**Results for crystals of space group Im-3m: minimum optical phonon frequency, longitudinal speed of sound and transverse speed of sound**

We look at 9 crystals of space group Im-3m in this table. The minimum optical phonon frequency, longitudinal speed of sound and transverse speed of sound were calculated with PET-OMat-S, using UPET 0.3.1.

```
crystal,min. optical phonon at Γ (cm⁻¹),longitudinal speed of sound (km/s),transverse speed of sound (km/s)
V3Mo5,179.3,6.05,2.845
Al7Pd3,60.5,5.74,2.878
Ti4Ni7Ge6,29.1,5.55,2.782
Zr4Ni7Ge6,50.4,5.39,2.743
CoW7,88.4,4.94,2.611
Hf4Ni7Ge6,35.1,4.70,2.275
Zn4Ni,28.2,4.32,2.398
MnGa4Ir3,91.0,4.27,2.117
Zr4Pt7Ge6,-87.0,3.87,1.402
```

Compare the transverse speed of sound with the longitudinal speed of sound. On the whole, a higher transverse speed of sound comes with a higher longitudinal speed of sound. Take Al7Pd3 and V3Mo5. The transverse speed of sound of Al7Pd3 is higher, 2.878 km/s against 2.845 km/s. But its longitudinal speed of sound is lower, 5.74 km/s against 6.05 km/s. V3Mo5 has the highest longitudinal speed of sound in the table, at 6.05 km/s. Zr4Pt7Ge6 has the lowest longitudinal speed of sound, at 3.87 km/s. In the phonon table, watch for negative numbers. Each one stands for an imaginary frequency. If any appear, the structure is not stable in this form.